**Calculated maximum gap near the Fermi level, substitution energy and distance to the site's neighbours for zinc-doped crystals**

Calculations with PBEsol in VASP provide the maximum gap near the Fermi level, substitution energy and distance to the site's neighbours of 11 zinc-doped crystals, which are given in the table below.

```
crystal     crystal structure                             defect  max. gap near the Fermi level (eV)  substitution energy (eV)  mean distance to neighbours (Å)
BN                          –  Zn-doped, sheet, cell of 32 atoms                                 3.6                       6.5                            1.825
TaAlO4                   Cmmm         Zn-doped, cell of 24 atoms                                 2.1                       5.7                            2.064
Al6As5P                    Cm         Zn-doped, cell of 36 atoms                                 1.3                       1.3                            2.426
AlCuO2               P6_3/mmc         Zn-doped, cell of 32 atoms                                 1.2                       0.7                            1.965
Ga5InP6                  Pmm2         Zn-doped, cell of 24 atoms                                 1.1                       0.9                            2.340
Al5InSb6                 C222         Zn-doped, cell of 24 atoms                                 1.0                       0.5                            2.623
GaAlAs2                  P3m1         Zn-doped, cell of 36 atoms                                 0.8                       0.8                            2.440
GaInP2                    R3m         Zn-doped, cell of 32 atoms                                 0.8                       0.3                            2.339
GaInCu2O4               P-3m1         Zn-doped, cell of 32 atoms                                 0.8                       0.7                            2.085
Ba3TiFe2O9              P-3m1         Zn-doped, cell of 30 atoms                                 0.5                       0.5                            2.081
AgBr                rock salt         Zn-doped, cell of 32 atoms                                 0.3                       0.2                            2.739
```

The highest substitution energy is found for Zn-doped BN and the lowest for Zn-doped AgBr. On the whole, the crystals with the larger maximum gap near the Fermi level are also those with the higher substitution energy. An exception is Zn-doped Al5InSb6. Its maximum gap near the Fermi level of 1.0 eV exceeds the 0.8 eV of Zn-doped GaAlAs2, but its substitution energy, 0.5 eV, is lower than that of Zn-doped GaAlAs2, 0.8 eV.